**Table of elastic constant C12, density, Debye temperature and Young's modulus across crystals that contain selenium**

Using AM05 in VASP 6.6.1, we computed the elastic constant C12, density, Debye temperature and Young's modulus of 14 crystals that contain selenium. The table summarizes what came out.

```
crystal       structure  C12 (GPa)  density (g/cm³)  elastic Debye temperature (K)  Young's modulus (GPa)
Be4Se3O           P-43m      63.80              4.3                            535                  160.1
WSe3          ReO3 type      31.46              6.0                            248                   83.3
Zn2SeS            P-4m2      30.52              4.8                            310                   82.4
SnSe          rock salt      10.16              6.2                            253                   80.9
Cd2PbSe2S         P-3m1      47.32              7.3                            224                   71.3
Zn3Te2Se           P3m1      33.99              5.6                            238                   65.3
Mg2AlCuSe4        I-42m      47.45              4.0                            263                   54.5
Cd2SeS            P-4m2      31.87              5.2                            205                   47.3
Mg2SeS            P-4m2      28.61              2.7                            291                   46.6
CdSe        zinc blende      43.06              5.6                            186                   43.8
Hg2SeS            P-4m2      30.03              7.7                            159                   43.3
HgSe        zinc blende      42.67              7.9                            150                   41.5
Y2Se3             P-3m1      53.05              5.3                            180                   37.0
CuSe        zinc blende      73.87              6.0                            167                   30.6
```

Sorting by Debye temperature and by Young's modulus gives broadly similar orders, since crystals with a higher Debye temperature tend to have a higher Young's modulus. When Mg2SeS and Cd2PbSe2S are compared, the tendency is reversed: Mg2SeS has the higher Debye temperature, 291 K against 224 K, yet its Young's modulus is lower, 46.6 GPa against 71.3 GPa. The series Zn2SeS 310 K, Cd2SeS 205 K, Hg2SeS 159 K replaces a single element by the next one down its group, and each replacement lowers the Debye temperature.